For this part of the report, 7 crystals with the antifluorite structure were calculated with RPBE in SIESTA, and their Fermi velocity, lattice parameter a and density of states near the Fermi level are given in the table.

<table>
<tr><th>crystal</th><th>mean Fermi velocity (×10⁵ m/s)</th><th>a (Å)</th><th>DOS within 0.2 eV of the Fermi level (states/eV per atom)</th></tr>
<tr><td>Co2Si</td><td>2.79</td><td>5.322</td><td>1.434</td></tr>
<tr><td>V2Co</td><td>2.26</td><td>5.596</td><td>1.806</td></tr>
<tr><td>Hf2Co</td><td>3.56</td><td>6.224</td><td>0.843</td></tr>
<tr><td>Al2Pt</td><td>9.82</td><td>6.000</td><td>0.404</td></tr>
<tr><td>Ga2Pt</td><td>9.48</td><td>6.081</td><td>0.435</td></tr>
<tr><td>Ta2Co</td><td>3.34</td><td>5.971</td><td>1.120</td></tr>
<tr><td>Ga2Au</td><td>11.27</td><td>6.302</td><td>0.336</td></tr>
</table>

I found that a higher Fermi velocity usually went together with a larger lattice parameter a. This did not hold for Al2Pt and Hf2Co. The Fermi velocity of Al2Pt was higher, 9.82 ×10⁵ m/s against 3.56 ×10⁵ m/s, yet its lattice parameter a was smaller, 6.000 Å against 6.224 Å. Of all the crystals in the table, Ga2Au had the largest lattice parameter a (6.302 Å), and Co2Si had the smallest lattice parameter a (5.322 Å).